This table covers 9 point defects in crystals that contain nitrogen. For each, the maximum gap near the Fermi level and maximum atomic spin moment were computed with optB88-vdW. SIESTA 5.4.2 was used. The crystal structures were relaxed beforehand with PBE. This is a different method.

```
crystal	crystal structure	defect	max. gap near the Fermi level (eV)	max. spin moment of an atom (μB)
ScN	rock salt	Sc vacancy, cell of 31 atoms	0.40	0.10
ScAl2InN4	Pm	Ge-doped, cell of 32 atoms	0.89	0.38
Si3Ge3N8	R3	Si vacancy, cell of 27 atoms	1.72	0.71
GaAlN2	P-4m2	Ga vacancy, cell of 31 atoms	2.10	0.62
Si3N4	P6_3/m	N vacancy (site 1 of 2), cell of 41 atoms	2.32	0.20
AlBN2	–	C-doped, sheet, cell of 32 atoms	2.55	0.66
Si2GeN4	P2_1/m	Si vacancy (site 1 of 2), cell of 27 atoms	2.71	0.92
AlN	wurtzite	N vacancy, cell of 35 atoms	2.82	0.16
Si2N2O	Cmc2_1	C-doped, cell of 30 atoms	3.60	0.58
```

No clear tendency links the maximum atomic spin moment to the maximum gap near the Fermi level in these data.